Each row of the table is one of 14 point defects in crystals that contain iron. The columns hold maximum atomic spin moment and defect formation energy. These were obtained from calculations with PBE in VASP.

<table>
<tr><th>crystal</th><th>crystal structure</th><th>defect</th><th>max. spin moment of an atom (μB)</th><th>defect formation energy (eV)</th></tr>
<tr><td>FeCo2Si</td><td>Heusler</td><td>Co vacancy, cell of 31 atoms</td><td>2.8</td><td>0.7</td></tr>
<tr><td>FeCo</td><td>R-3m</td><td>Fe-on-Co antisite, cell of 32 atoms</td><td>2.6</td><td>0.3</td></tr>
<tr><td>FeCoNi</td><td>P3m1</td><td>Ni-on-Fe antisite, cell of 27 atoms</td><td>2.5</td><td>−0.3</td></tr>
<tr><td>LiFePHO5</td><td>P-1</td><td>O vacancy (site 1 of 5), cell of 35 atoms</td><td>4.1</td><td>4.0</td></tr>
<tr><td>HfFe2</td><td>cubic Laves</td><td>Hf-on-Fe antisite, cell of 24 atoms</td><td>1.8</td><td>0.8</td></tr>
<tr><td>FeSb3</td><td>Im-3</td><td>Fe-on-Sb antisite, cell of 32 atoms</td><td>2.6</td><td>2.4</td></tr>
<tr><td>Fe3Co2Ni</td><td>Cmmm</td><td>Co vacancy, cell of 23 atoms</td><td>2.8</td><td>1.4</td></tr>
<tr><td>Fe4CoNi3</td><td>Cmmm</td><td>Ni-on-Fe antisite, cell of 32 atoms</td><td>2.7</td><td>−0.1</td></tr>
<tr><td>Ba2NbFeO6</td><td>Amm2</td><td>O vacancy (next to 1 Nb), cell of 29 atoms</td><td>3.6</td><td>3.6</td></tr>
<tr><td>AlFe2BiO6</td><td>R3</td><td>Al-on-Fe antisite (site 1 of 2), cell of 40 atoms</td><td>3.8</td><td>−4.1</td></tr>
<tr><td>AlFe2Co</td><td>P4/mmm</td><td>N interstitial, cell of 33 atoms</td><td>2.4</td><td>−0.6</td></tr>
<tr><td>CrFeO3</td><td>R-3</td><td>Cr-on-Fe antisite, cell of 40 atoms</td><td>3.8</td><td>−1.5</td></tr>
<tr><td>Ba4FeNiO8</td><td>Pc</td><td>O vacancy (site 4 of 8), cell of 27 atoms</td><td>2.8</td><td>1.3</td></tr>
<tr><td>FeCoB2</td><td>Pmn2_1</td><td>Co-on-B antisite (site 2 of 2), cell of 32 atoms</td><td>1.6</td><td>3.2</td></tr>
</table>

No clear tendency links the defect formation energy to the maximum atomic spin moment in these data. The highest defect formation energy in the table is that of the O vacancy in LiFePHO5, 4.0 eV. The lowest is that of the Al-on-Fe antisite in AlFe2BiO6, −4.1 eV.

The defects are neutral. Their energies refer to atoms exchanged with the pure elements.